What follows is a table of 6 films that contain oxygen with their electron affinity and band gap, each value calculated with rSCAN in VASP 6.6.1. The crystal structures themselves had been relaxed beforehand with PBEsol.

```
crystal       crystal structure    film  electron affinity (eV)  band gap (eV)
SiO2(0001)               P3_221   9.1 Å                    4.49            4.3
HfO2(101)              P4_2/nmc  11.7 Å                    2.44            4.7
TaVO5(010)               P2_1/m   3.7 Å                    5.13            2.1
Al2O3(0001)                R-3c  10.8 Å                    1.38            5.6
V2Cd2O7(110)               C2/m  10.9 Å                    4.61            3.0
ZrO2(110)              I4_1/amd   7.1 Å                    2.41            3.8
```

- The electron affinity tends to move opposite to the band gap, in the sense that crystals whose band gap is larger mostly have a smaller electron affinity.
- An example that does not follow the pattern is SiO2(0001), whose band gap of 4.3 eV exceeds the 3.8 eV of ZrO2(110), while the electron affinity of SiO2(0001) (4.49 eV) is larger than that of ZrO2(110) (2.41 eV).
- The electron affinity ranges from 1.38 eV for Al2O3(0001) up to 5.13 eV for TaVO5(010).